# Calculated density of states near the Fermi level and net spin moment per atom for films with (110) faces

This entry collects density of states near the Fermi level and net spin moment per atom of 9 films with (110) faces, each obtained with vdW-DF-cx in SIESTA. All crystal structures are those relaxed with PBEsol before the present runs.

| crystal | crystal structure | film | DOS within 0.2 eV of the Fermi level (states/eV per atom) | net moment per atom (μB) |
|---|---|---|---|---|
| Fe3Ni5Ru2(110) | – | 9 Å, Ru at the surface | 1.49 | 1.2 |
| MnGaCo2(110) | Heusler | 6.0 Å | 1.02 | 1.1 |
| Fe3Ni5Cu2(110) | – | 9 Å, Cu at the surface | 0.76 | 1.1 |
| Al2FeIr(110) | Heusler | 8.3 Å | 0.90 | 0.3 |
| MnAlFe2(110) | Heusler | 6.0 Å | 1.65 | 1.0 |
| FeNi(110) | – | 9 Å, Fe at the surface | 0.84 | 1.7 |
| Nb4CrN5(110) | I4/mmm | 8.6 Å | 0.46 | 0.3 |
| InCo(110) | CsCl type | 8.7 Å | 1.08 | 0.1 |
| Fe3Co2Ni5(110) | – | 9 Å, Co at the surface | 1.03 | 1.5 |

Among these crystals, the largest net spin moment per atom belongs to FeNi(110) and the smallest net spin moment per atom to InCo(110). No clear link between net spin moment per atom and density of states near the Fermi level appears among these crystals.